## Calculated mean nearest-neighbour distance and surface energy: films that contain titanium

This table covers 7 films that contain titanium. For each crystal it gives mean nearest-neighbour distance and surface energy, as calculated with PET-OMat-S in UPET.

```
crystal          crystal structure    film  mean nearest-neighbour distance (Å)  surface energy (J/m²)
TiAl2(001)                I4_1/amd  18.1 Å                                 2.73                  1.539
TiMo(110)                CsCl type   8.8 Å                                 2.65                  1.898
TiTaSi2Ge2(100)                 C2   8.5 Å                                 2.58                  1.603
TiAl3NiPt(010)                Amm2   3.9 Å                                 2.53                  1.520
TiMoSi2(010)                P2_1/m   5.9 Å                                 2.46                  1.864
Ti2O(10-10)              CdI2 type  10.3 Å                                 2.09                  2.141
Sr2ZrTiO6(100)                I4/m  11.4 Å                                 2.06                  0.906
```

At 2.73 Å, TiAl2(001) has the largest mean nearest-neighbour distance in the table. At the other end stands Sr2ZrTiO6(100), with 2.06 Å. No clear link between the mean nearest-neighbour distance and the surface energy appears in these data.